Computed elastic constant C11, lattice parameter a, formation energy and elastic constant C12 for crystals with the cubic perovskite structure

For 11 crystals with the cubic perovskite structure, the table gives the elastic constant C11, lattice parameter a, formation energy and elastic constant C12 as obtained from PBEsol calculations carried out with VASP.

\begin{tabular}{lrrrr}
\hline
crystal & C11 (GPa) & a (Å) & formation energy (eV/atom) & C12 (GPa) \\
\hline
NaNbO3 & 436.0 & 3.9423 & -2.586 & 73.4 \\
TaClF3 & 414.7 & 4.0346 & -2.131 & 31.9 \\
GaBiO3 & 315.3 & 3.8525 & -1.457 & 128.0 \\
AlGaO3 & 294.4 & 3.6354 & -1.663 & 128.6 \\
CsHfF3 & 129.5 & 4.3829 & -2.394 & 43.0 \\
RbSnF3 & 94.2 & 4.6701 & -2.426 & 23.3 \\
CsScCl3 & 82.1 & 5.0709 & -2.004 & 18.2 \\
CsScBr3 & 67.4 & 5.3549 & -1.774 & 15.1 \\
CsCdBr3 & 54.7 & 5.4878 & -1.374 & 17.3 \\
TlPbI3 & 45.8 & 6.1686 & -0.628 & 4.0 \\
RbSnI3 & 44.6 & 6.1475 & -1.040 & 4.5 \\
\hline
\end{tabular}

The lattice parameter a ranges from 3.6354 Å for AlGaO3 to 6.1686 Å for TlPbI3. As a rule, though not always, a crystal with a higher elastic constant C12 has a smaller lattice parameter a. CsHfF3 and TaClF3 show that the rule can fail. The elastic constant C12 is higher for CsHfF3 (43.0 GPa) than for TaClF3 (31.9 GPa), whereas the lattice parameter a is larger for CsHfF3 (4.3829 Å) than for TaClF3 (4.0346 Å). The mean lattice parameter a is 3.8101 Å for the 3 crystals that contain oxygen and 5.1647 Å for all other crystals in the table.